The following 16 films that contain zinc were calculated with LDA, using CP2K 2026.2. For each crystal the table shows the electron affinity, ionisation energy and minimum direct gap. Structural relaxation was done beforehand with PBEsol.

| crystal | crystal structure | film | electron affinity (eV) | ionisation energy (eV) | minimum direct gap (eV) |
|---|---|---|---|---|---|
| Zn2SeS(10-10) | P6_3mc | 13.4 Å | 4.116 | 5.6 | 1.464 |
| MgZn3O4(010) | Cm | 6.5 Å | 4.492 | 6.2 | 1.764 |
| MgZnSe2(11-20) | R3m | 6.1 Å | 3.726 | 5.9 | 2.173 |
| Mg2ZnO3(001) | I4/mmm | 6.3 Å | 2.688 | 4.7 | 3.128 |
| Mg3ZnO4(11-20) | R-3m | 7.5 Å | 3.720 | 4.9 | 1.192 |
| Zn3Cd2Se2S3(11-20) | R3m | 8.0 Å | 4.161 | 6.1 | 1.915 |
| ZnCdO2(11-20) | P3m1 | 10.1 Å | 5.489 | 6.1 | 0.627 |
| ZnS(11-20) | P6_3mc | 5.7 Å | 3.582 | 6.2 | 2.639 |
| ZnCd3Se4(11-20) | P3m1 | 10.5 Å | 4.436 | 5.8 | 1.384 |
| MgZnO2(11-20) | P3m1 | 8.2 Å | 4.001 | 6.0 | 2.017 |
| ZnGeN2(11-20) | R3m | 4.8 Å | 5.422 | 5.9 | 0.774 |
| Zn2Hg3Te4Se(11-20) | R3m | 4.4 Å | 3.555 | 5.4 | 1.834 |
| Zn4CdSe5(11-20) | R3m | 4.0 Å | 3.576 | 5.9 | 2.285 |
| Zn5TeSeS3(100) | Imm2 | 3.9 Å | 3.379 | 5.2 | 1.785 |
| Zn5Se2S3(100) | C2 | 13.0 Å | 4.421 | 5.7 | 1.277 |
| Zn2GaPN4(100) | I-4 | 4.5 Å | 5.083 | 5.8 | 1.147 |

Looking at the electron affinity column, the largest value is 5.489 eV for ZnCdO2(11-20) and the smallest is 2.688 eV for Mg2ZnO3(001). Crystals with a larger minimum direct gap mostly have a smaller electron affinity, though this is a tendency and not a strict rule. MgZn3O4(010) and Mg3ZnO4(11-20) go against this trend. MgZn3O4(010) has the larger minimum direct gap of the two (1.764 eV against 1.192 eV), yet its electron affinity (4.492 eV) is larger than that of Mg3ZnO4(11-20) (3.720 eV).